**Table of computed effective hole mass, effective electron mass and formation energy for crystals of two elements**

The table lists the effective hole mass, effective electron mass and formation energy of 7 crystals of two elements. We calculate all values with r2SCAN+D4 in VASP 6.6.1.

| crystal | hole mass (mₑ) | electron mass (mₑ) | formation energy (eV/atom) |
|---|---|---|---|
| KN3 (R-3m) | 2.27 | 1.05 | −0.239 |
| Bi2Te3 (R-3m) | 0.19 | 0.13 | −0.270 |
| TeBr2 (rutile) | 1.12 | 0.48 | −0.318 |
| GaSe (R3m) | 0.32 | 0.14 | −0.679 |
| AlSe (C2/m) | 0.48 | 0.45 | −0.765 |
| Bi2O3 (Fd-3m) | 2.86 | 0.54 | −1.324 |
| Sb2O3 (Fd-3m) | 2.16 | 0.57 | −1.498 |

With 2.86 mₑ, Bi2O3 reaches the largest effective hole mass of the set. Bi2Te3 marks the other end with 0.19 mₑ. A larger effective hole mass mostly goes with a larger effective electron mass in this set. The trend does not hold for Bi2O3 and KN3. Although the effective hole mass of Bi2O3 is larger (2.86 mₑ against 2.27 mₑ), its effective electron mass is smaller (0.54 mₑ against 1.05 mₑ).